Each row is one of 7 crystals that contain germanium. The columns give the effective hole mass, band gap and effective electron mass. These are calculated values (PBE, CP2K). The structures used here come from an earlier relaxation with rev-vdW-DF2, which is another method.

| crystal | hole mass (mₑ) | band gap (eV) | electron mass (mₑ) |
|---|---|---|---|
| Ge8Se7S (Pm) | 0.393 | 0.7 | 0.222 |
| Ge3SnSe4 (Pm) | 0.414 | 0.6 | 0.223 |
| Ge4TeSe2S (Cm) | 0.397 | 0.6 | 0.230 |
| GePbO2 (P4mm) | 1.093 | 0.9 | 0.271 |
| GeSnS2 (Pmc2_1) | 0.707 | 0.9 | 0.330 |
| Sc2Ge2S5 (P-3m1) | 0.508 | 0.9 | 0.375 |
| Y2Ge2O5 (P-3m1) | 1.544 | 0.6 | 0.413 |

- The effective hole mass spans from 0.393 mₑ for Ge8Se7S to 1.544 mₑ for Y2Ge2O5.
- Crystals with a larger effective electron mass tend to have a larger effective hole mass as well.
- Take Sc2Ge2S5 and GePbO2. The effective electron mass of Sc2Ge2S5 is larger (0.375 mₑ vs. 0.271 mₑ), but its effective hole mass is smaller (0.508 mₑ vs. 1.093 mₑ). This goes against the trend.